The table collects the calculated maximum zone-centre phonon frequency without LO shift, minimum optical phonon frequency and lattice parameter a of 7 crystals of space group Pmm2 that contain germanium, obtained with SevenNet-0 as implemented in SevenNet 0.13.0.

```
crystal    max. phonon at Γ, no LO shift (cm⁻¹)  min. optical phonon at Γ (cm⁻¹)  a (Å)
GeSn2Pb                                   182.2                               33  4.476
Si5Ge6Sn                                  335.2                               52  3.995
Si5Ge3                                    383.9                               96  3.928
ZrGeSn2O8                                 711.9                             −161  3.445
HfTiGe2O6                                 878.5                             −175  3.937
ZrTiGe2O6                                 884.5                             −189  3.941
ZrSiGe2O6                                1001.4                             −273  3.884
```

Values of the minimum optical phonon frequency range from −273 cm⁻¹ for ZrSiGe2O6 to 96 cm⁻¹ for Si5Ge3. In most cases, the minimum optical phonon frequency is lower where the maximum zone-centre phonon frequency without LO shift is higher. The tendency does not hold for Si5Ge3 and GeSn2Pb. With a maximum zone-centre phonon frequency without LO shift of 383.9 cm⁻¹, Si5Ge3 exceeds GeSn2Pb (182.2 cm⁻¹), but its minimum optical phonon frequency, 96 cm⁻¹, is higher than that of GeSn2Pb, 33 cm⁻¹. A mean minimum optical phonon frequency of −200 cm⁻¹ is obtained for the 4 crystals that contain oxygen, and one of 60 cm⁻¹ for the rest. By convention, imaginary phonon frequencies are reported here with a negative sign. Any such value means that the structure is not stable in this form.